### Calculated mean nearest-neighbour distance, electron affinity and ionisation energy of films with (10-10) faces

The table below lists the mean nearest-neighbour distance, electron affinity and ionisation energy of 10 films with (10-10) faces, all calculated with LDA in SIESTA 5.4.2.

```json
[
  {"crystal": "InP(10-10)", "crystal structure": "wurtzite", "film": "7.3 Å", "mean nearest-neighbour distance (Å)": 2.490, "electron affinity (eV)": 4.05, "ionisation energy (eV)": 5.30},
  {"crystal": "MgZnSe2(10-10)", "crystal structure": "P6_3mc", "film": "10.8 Å", "mean nearest-neighbour distance (Å)": 2.433, "electron affinity (eV)": 4.06, "ionisation energy (eV)": 5.85},
  {"crystal": "AlP(10-10)", "crystal structure": "wurtzite", "film": "13.4 Å", "mean nearest-neighbour distance (Å)": 2.327, "electron affinity (eV)": 4.02, "ionisation energy (eV)": 5.64},
  {"crystal": "Na2LiBi(10-10)", "crystal structure": "–", "film": "9 Å, Li at the surface", "mean nearest-neighbour distance (Å)": 2.851, "electron affinity (eV)": 3.13, "ionisation energy (eV)": 3.25},
  {"crystal": "Al2S3(10-10)", "crystal structure": "R-3c", "film": "7.0 Å", "mean nearest-neighbour distance (Å)": 2.258, "electron affinity (eV)": 4.10, "ionisation energy (eV)": 6.15},
  {"crystal": "Zn3TeSe2(10-10)", "crystal structure": "–", "film": "10 Å, Te at the surface", "mean nearest-neighbour distance (Å)": 2.457, "electron affinity (eV)": 4.00, "ionisation energy (eV)": 5.21},
  {"crystal": "K2BrCl(10-10)", "crystal structure": "R-3m", "film": "7.6 Å", "mean nearest-neighbour distance (Å)": 2.942, "electron affinity (eV)": 2.12, "ionisation energy (eV)": 4.94},
  {"crystal": "CaMgS2(10-10)", "crystal structure": "R-3m", "film": "4.5 Å", "mean nearest-neighbour distance (Å)": 2.560, "electron affinity (eV)": 2.73, "ionisation energy (eV)": 5.06},
  {"crystal": "ZnSe(10-10)", "crystal structure": "–", "film": "10 Å, Se at the surface", "mean nearest-neighbour distance (Å)": 2.412, "electron affinity (eV)": 4.32, "ionisation energy (eV)": 6.12},
  {"crystal": "ZnO(10-10)", "crystal structure": "wurtzite", "film": "8.4 Å", "mean nearest-neighbour distance (Å)": 1.891, "electron affinity (eV)": 4.93, "ionisation energy (eV)": 6.17}
]
```

A higher ionisation energy generally goes along with a smaller mean nearest-neighbour distance in this set. Not every pair follows this pattern. Although InP(10-10) has a higher ionisation energy than Zn3TeSe2(10-10), 5.30 eV versus 5.21 eV, its mean nearest-neighbour distance of 2.490 Å is larger than that of Zn3TeSe2(10-10), which is 2.457 Å. The mean nearest-neighbour distance ranges from 1.891 Å for ZnO(10-10) to 2.942 Å for K2BrCl(10-10).